The net spin moment per atom and density of 12 crystals of two elements follow. They were calculated with VASP 6.6.1, using r2SCAN+rVV10. Mean atomic mass comes from the chemical formula alone, not from the calculations.

```
crystal,structure,mean atomic mass (u),net moment per atom (μB),density (g/cm³)
VTe2,P6_3/mmc,102,0.334,6.429
VS2,P6_3/mmc,38,0.325,3.594
EuTe,rock salt,140,3.499,6.780
CoCl2,fluorite,43,1.000,3.844
MnPd3,Cu3Au type,94,1.245,10.561
MoBr3,P6_3/mcm,84,0.572,4.907
VO2,rutile,28,0.333,4.734
CoBr2,CdI2 type,73,1.000,4.971
CrCl3,R-3,40,0.750,3.001
MnSe,rock salt,67,0.000,5.659
NiCl2,R-3m,43,0.667,3.675
VCl3,R-3,39,0.500,2.938
```

The density ranges from 2.938 g/cm³ for VCl3 to 10.561 g/cm³ for MnPd3. As a rule, the mean atomic mass is higher where the density is higher. The rule is not strict. An exception: VO2 has a higher density than CrCl3 (4.734 g/cm³ against 3.001 g/cm³). Its mean atomic mass is lower all the same (28 u against 40 u). For CrCl3 the mean atomic mass is higher than for VO2. The density of CrCl3 is nonetheless lower. This follows from the volumes per atom, 21.91 Å³ for CrCl3 and 9.70 Å³ for VO2. For the 4 crystals that contain chlorine, the density averages 3.365 g/cm³. The remaining crystals average 5.954 g/cm³.